Computed band gaps for crystals that contain cadmium

Using Quantum ESPRESSO 7.5 and PBEsol, we obtained the band gaps of 13 crystals that contain cadmium, listed in the table that follows. The geometries used throughout were relaxed beforehand with PBE, a different method from the one used for the properties. The mean atomic mass listed alongside is simply derived from each formula.

| crystal | mean atomic mass (u) | band gap (eV) |
|---|---|---|
| CdHClO (P6_3mc) | 41 | 2.31 |
| MgZn2CdO4 (Amm2) | 41 | 0.65 |
| Al2CdS4 (I-4) | 42 | 2.57 |
| ScInCdO4 (R3m) | 48 | 1.14 |
| Sr3CdFe2O6 (C2/m) | 49 | 0.00 |
| CdZnS2 (P3m1) | 60 | 1.16 |
| Cd2PbO4 (I4/mmm) | 71 | 0.00 |
| BeCdTeSe (P3m1) | 82 | 1.08 |
| ZnCd3TeSeS2 (Pm) | 84 | 0.00 |
| CdNiAg3Se4 (P-43m) | 90 | 0.00 |
| MnCd2Rh (Heusler) | 96 | 0.00 |
| Cd5Te4S (R3m) | 110 | 0.17 |
| CdHg3 (P6_3/mmc) | 179 | 0.00 |

On the whole, the mean atomic mass falls as the band gap rises. Cd5Te4S and Sr3CdFe2O6 run against this pattern. Cd5Te4S has the larger band gap (0.17 eV vs. 0.00 eV), and still its mean atomic mass, 110 u, is higher than the 49 u found for Sr3CdFe2O6. Another case runs against the tendency as well. Although the band gap of CdZnS2 (1.16 eV) is larger than that of MgZn2CdO4 (0.65 eV), the mean atomic mass of CdZnS2 is higher than that of MgZn2CdO4, with 60 u against 41 u.